The table gives minimum optical phonon frequency and effective hole mass of 7 crystals of two elements. These are calculated values, obtained with PBEsol in the unnamed code.

\begin{tabular}{lrrr}
\hline
crystal & structure & min. optical phonon at Γ (cm⁻¹) & hole mass (mₑ) \\
\hline
ZnSe & P6\_3mc & 21 & 0.23 \\
PbCl2 & Pnma & 24 & 1.65 \\
CdSe & wurtzite & 33 & 0.18 \\
Cu2O & Pn-3m & 68 & 0.32 \\
GeC & P6\_3mc & 117 & 0.45 \\
HfO2 & Pca2\_1 & 120 & 2.03 \\
CaF2 & fluorite & 249 & 2.04 \\
\hline
\end{tabular}

The effective hole mass of CaF2 is the largest in the set (2.04 mₑ). The effective hole mass of CdSe is the smallest (0.18 mₑ). Sorting by minimum optical phonon frequency roughly sorts by effective hole mass too. A higher minimum optical phonon frequency mostly means a larger effective hole mass. An exception: Cu2O has a higher minimum optical phonon frequency than PbCl2 (68 cm⁻¹, 24 cm⁻¹), but a smaller effective hole mass (0.32 mₑ, 1.65 mₑ).